### Results for crystals that contain carbon: density of states near the Fermi level and formation energy

We calculated the density of states near the Fermi level and formation energy of 8 crystals that contain carbon with PBEsol, using VASP. The results are collected in the table. We did not compute the mean atomic mass. It was obtained from the chemical formula.

```
crystal    structure  mean atomic mass (u)  DOS within 0.2 eV of the Fermi level (states/eV per atom)  formation energy (eV/atom)
ZrTa4C5         C2/m                 87.51                                                        0.3                     -0.7436
NbWCN          I-4m2                 75.69                                                        0.5                     -0.4138
NbWC2           Pmm2                 75.19                                                        0.6                     -0.2052
Ta2VC3        I4/mmm                 74.81                                                        0.4                     -0.5868
Zr2TaC2N      I4/mmm                 66.90                                                        0.3                     -1.0709
CrMo3C2N2      P-6m2                 48.99                                                        0.4                     -0.3891
Ti3CN            R-3                 33.92                                                        0.7                     -1.1977
NbSi3C4          R3m                 28.15                                                        0.4                     -0.0445
```

NbWC2 and Ta2VC3 were close in mean atomic mass, at 75.19 u and 74.81 u, yet far apart in density of states near the Fermi level, at 0.6 states/eV per atom and 0.4 states/eV per atom. No clear trend linked the mean atomic mass to the density of states near the Fermi level in this set of crystals. Taking only the 3 crystals that contain tantalum gave a mean density of states near the Fermi level of 0.3 states/eV per atom. The other crystals averaged 0.5 states/eV per atom.